Computed formation energy, mean nearest-neighbour distance and band gap for a set of crystals that contain scandium

For 15 crystals that contain scandium, the formation energy, mean nearest-neighbour distance and band gap were calculated with LDA, using VASP 6.6.1. The results are given in the table below.

| crystal | structure | formation energy (eV/atom) | mean nearest-neighbour distance (Å) | band gap (eV) |
|---|---|---|---|---|
| Sc2GeSnO7 | Cm | -2.83 | 1.87 | 3.568 |
| ScZnAlO4 | Imma | -3.12 | 1.94 | 3.515 |
| LuY2ScTa4O16 | C2 | -3.63 | 1.95 | 3.773 |
| YScAl2N4 | I-4m2 | -1.67 | 2.02 | 0.860 |
| ScNbPb2O6 | Pmm2 | -2.65 | 2.03 | 2.247 |
| Sc3Al2N5 | Immm | -1.91 | 2.11 | 0.343 |
| LuScAlN3 | Imm2 | -1.88 | 2.13 | 0.209 |
| Sc2AlIn3N6 | C2/m | -0.97 | 2.16 | 2.165 |
| YSc7N8 | Cmmm | -2.27 | 2.20 | 0.000 |
| Sc2GaIn2N5 | R3m | -0.96 | 2.21 | 1.648 |
| YScN2 | I4_1/amd | -2.14 | 2.25 | 0.000 |
| ScAgGe | P-62m | -0.66 | 2.65 | 0.000 |
| ScPd3 | Cu3Au type | -0.88 | 2.76 | 0.000 |
| ScTi6W | P-6m2 | 0.10 | 2.81 | 0.000 |
| ScTi6Mo | P-6m2 | 0.09 | 2.81 | 0.000 |

The formation energy ranges from -3.63 eV/atom for LuY2ScTa4O16 to 0.10 eV/atom for ScTi6W. The formation energy and the mean nearest-neighbour distance mostly move in the same direction. A crystal with a higher formation energy usually also has a larger mean nearest-neighbour distance. One exception: YScAl2N4 has a higher formation energy than YSc7N8 (-1.67 eV/atom against -2.27 eV/atom), while the mean nearest-neighbour distance of YScAl2N4 is smaller (2.02 Å against 2.20 Å). Taking the 4 crystals that contain oxygen as one group, their mean formation energy is -3.06 eV/atom. The remaining crystals have a mean of -1.20 eV/atom.